# Band gap, maximum zone-centre phonon frequency without LO shift, minimum optical phonon frequency and formation energy across crystals of three elements

Below are the band gap, maximum zone-centre phonon frequency without LO shift, minimum optical phonon frequency and formation energy of 10 crystals of three elements. None of these numbers are measured. They come from r2SCAN calculations done in GPAW 26.7.0.

```
crystal            band gap (eV)  max. phonon at Γ, no LO shift (cm⁻¹)  min. optical phonon at Γ (cm⁻¹)  formation energy (eV/atom)
Ge2TeSe (P4/mmm)             0.0                                  90.9                           -129.4                      -0.038
SrP2C (R-3m)                 1.2                                1308.5                            103.1                      -0.185
SrAuSi3 (I4mm)               0.0                                 350.9                            104.8                      -0.369
MnCo2Si (Heusler)            0.0                                 328.0                            275.6                      -0.493
TaNbC2 (P-6m2)               0.0                                 733.7                            152.4                      -0.591
SrGaSn (P6_3/mmc)            0.0                                 199.4                             36.0                      -0.635
YInAu2 (Heusler)             0.0                                 149.1                             68.1                      -0.803
Cs2SnBr6 (Fm-3m)             1.8                                 207.4                             33.5                      -1.584
Li2IBr (P4/mmm)              5.3                                 257.0                            -78.2                      -1.639
Rb2SnCl6 (Fm-3m)             3.1                                 309.1                             32.0                      -1.762
```

The minimum optical phonon frequency and the maximum zone-centre phonon frequency without LO shift broadly move together here. A higher minimum optical phonon frequency usually means a higher maximum zone-centre phonon frequency without LO shift, though not in every case. MnCo2Si goes against this. Its minimum optical phonon frequency is higher than that of SrP2C (275.6 cm⁻¹ against 103.1 cm⁻¹), yet its maximum zone-centre phonon frequency without LO shift is lower (328.0 cm⁻¹ against 1308.5 cm⁻¹).

Looking at the minimum optical phonon frequency, the range runs from -129.4 cm⁻¹ for Ge2TeSe up to 275.6 cm⁻¹ for MnCo2Si. SrP2C and SrAuSi3 almost match in minimum optical phonon frequency (103.1 cm⁻¹, 104.8 cm⁻¹), and still the maximum zone-centre phonon frequency without LO shift separates them clearly (1308.5 cm⁻¹, 350.9 cm⁻¹).

Any negative phonon frequency in the table corresponds to an imaginary frequency, which means this form of the structure is not stable.